Calculated Drude plasma energy, density and product of resistivity and mean free path of crystals of three elements

I have now computed Drude plasma energy, density and product of resistivity and mean free path for 7 crystals of three elements with PBEsol, running VASP 6.6.1, and the results are collected in the following table.

<table>
<tr><th>crystal</th><th>structure</th><th>Drude plasma energy (eV)</th><th>density (g/cm³)</th><th>resistivity × mean free path (×10⁻¹⁶ Ω m²)</th></tr>
<tr><td>Hf2TaC3</td><td>Immm</td><td>5.69</td><td>13.545</td><td>12.0</td></tr>
<tr><td>AlCuRu2</td><td>Pmm2</td><td>4.90</td><td>9.256</td><td>8.3</td></tr>
<tr><td>TiNbMo2</td><td>C2/m</td><td>7.28</td><td>8.721</td><td>5.4</td></tr>
<tr><td>TiTaC2</td><td>P-4m2</td><td>4.70</td><td>7.871</td><td>12.8</td></tr>
<tr><td>La2HC</td><td>R-3m</td><td>3.58</td><td>6.387</td><td>17.8</td></tr>
<tr><td>ZrTiN</td><td>Pmn2_1</td><td>3.70</td><td>6.098</td><td>13.9</td></tr>
<tr><td>Sc2ZrN3</td><td>Immm</td><td>5.66</td><td>5.432</td><td>13.3</td></tr>
</table>

I find the highest density for Hf2TaC3, at 13.545 g/cm³, and the lowest density for Sc2ZrN3, at 5.432 g/cm³. Broadly, a crystal with a larger product of resistivity and mean free path has a lower density in these results. I note an exception in Hf2TaC3 compared with TiNbMo2: its product of resistivity and mean free path is larger (12.0 ×10⁻¹⁶ Ω m² versus 5.4 ×10⁻¹⁶ Ω m²), while its density is higher (13.545 g/cm³ versus 8.721 g/cm³). Another exception comes from La2HC and Sc2ZrN3. Although La2HC has the larger product of resistivity and mean free path of the two (17.8 ×10⁻¹⁶ Ω m² versus 13.3 ×10⁻¹⁶ Ω m²), its density (6.387 g/cm³) is higher than that of Sc2ZrN3 (5.432 g/cm³).